**Shear modulus, transverse speed of sound, longitudinal speed of sound and Poisson's ratio in a set of crystals that contain calcium**

Here we have 13 crystals that contain calcium, and for each of them the shear modulus, transverse speed of sound, longitudinal speed of sound and Poisson's ratio as calculated with PBEsol. The calculations were run in VASP.

```
crystal        structure  shear modulus (GPa)  transverse speed of sound (km/s)  longitudinal speed of sound (km/s)  Poisson's ratio
Ca3BPO3         P6_3/mmc                 46.4                             4.144                               6.989            0.229
CaSi2             P4_132                 19.5                             2.774                               6.063            0.368
Ba2CaMoO6          Fm-3m                 67.1                             3.417                               6.073            0.269
Ca3GeAs            Pm-3m                 20.0                             2.686                               4.709            0.259
Ca12SiSn3O4        Im-3m                 49.8                             3.721                               5.955            0.180
Ca3ZnS4            Pm-3m                 39.9                             3.588                               6.183            0.246
Ca2PBr              R-3m                 23.6                             2.796                               4.800            0.243
CaCdO2            P4/mmm                 66.3                             3.391                               6.126            0.279
CaAg2S2            P-3m1                 30.2                             2.376                               4.555            0.313
CaH2            fluorite                 32.5                             4.253                               7.052            0.214
BaCaHf2O6         P4/mmm                 95.2                             3.550                               6.318            0.269
CaIn3         Cu3Au type                 23.9                             1.932                               3.440            0.270
CaNi2        cubic Laves                 47.3                             2.828                               5.312            0.302
```

The longitudinal speed of sound and the transverse speed of sound tend to move together. A higher longitudinal speed of sound usually comes with a higher transverse speed of sound, but not in every case. CaCdO2 does not fit this tendency: its longitudinal speed of sound is higher than that of Ca12SiSn3O4 (6.126 km/s against 5.955 km/s), yet its transverse speed of sound is lower (3.391 km/s against 3.721 km/s). Compare CaSi2 with Ca12SiSn3O4. The longitudinal speed of sound is almost equal (6.063 km/s against 5.955 km/s), while the transverse speed of sound is 2.774 km/s for the one and 3.721 km/s for the other.